# Computed band gap, elastic constant C13 and transverse speed of sound of crystals of space group P6_3/mmc that contain tellurium

For 6 crystals of space group P6_3/mmc that contain tellurium, the band gap, elastic constant C13 and transverse speed of sound given here were computed with PBEsol, using VASP.

| crystal | band gap (eV) | C13 (GPa) | transverse speed of sound (km/s) |
|---|---|---|---|
| KLiTe | 2.37 | 11.3 | 2.1 |
| KCuTe | 0.66 | 11.7 | 2.1 |
| LiTaTe2 | 0.56 | 36.1 | 2.1 |
| KAuTe | 0.00 | 10.5 | 1.6 |
| NaAuTe | 0.00 | 12.6 | 1.4 |
| RbAuTe | 0.00 | 10.9 | 1.5 |

Separating out the 3 crystals that contain gold gives a mean band gap of 0.00 eV for that group and 1.20 eV for the remainder. There is a broad tendency for the band gap to follow the transverse speed of sound, so that a higher transverse speed of sound mostly comes with a larger band gap.